# Calculated densities of states near the Fermi level for crystals of three elements

This table holds calculated densities of states near the Fermi level for 12 crystals of three elements. The method was PBE, and the program CP2K. The structures used were those relaxed previously with LDA, a separate method. Unlike the other columns, the mean atomic mass was not calculated but derived from the formula.

```
crystal  structure  DOS within 0.2 eV of the Fermi level (states/eV per atom)  mean atomic mass (u)
WMo2C3       P-6m2                                                       0.18                 68.63
Al4GeC2        R3m                                                       0.26                 29.23
Zr2HfN3      P-3m1                                                       0.29                 67.16
Ti2CN         R-3m                                                       0.32                 30.44
TaSiGe        Fdd2                                                       0.34                 93.89
ZnAl4Pt       I422                                                       0.35                 61.40
InAu2As     Pmn2_1                                                       0.35                145.92
CuBiN2       I-42d                                                       0.38                 75.13
MnCrGe2    Heusler                                                       0.38                 63.05
Ti3V3C4       P3m1                                                       0.46                 34.45
K2TaCl6      Fm-3m                                                       0.70                 52.43
TaRu2N3      P-6m2                                                       0.95                 70.85
```

A plot of the mean atomic mass against the density of states near the Fermi level for these crystals would show no clear trend. The mean density of states near the Fermi level is 0.66 states/eV per atom among the 3 crystals that contain tantalum and 0.33 states/eV per atom among the remainder. Among these crystals the density of states near the Fermi level is highest for TaRu2N3 (0.95 states/eV per atom) and lowest for WMo2C3 (0.18 states/eV per atom).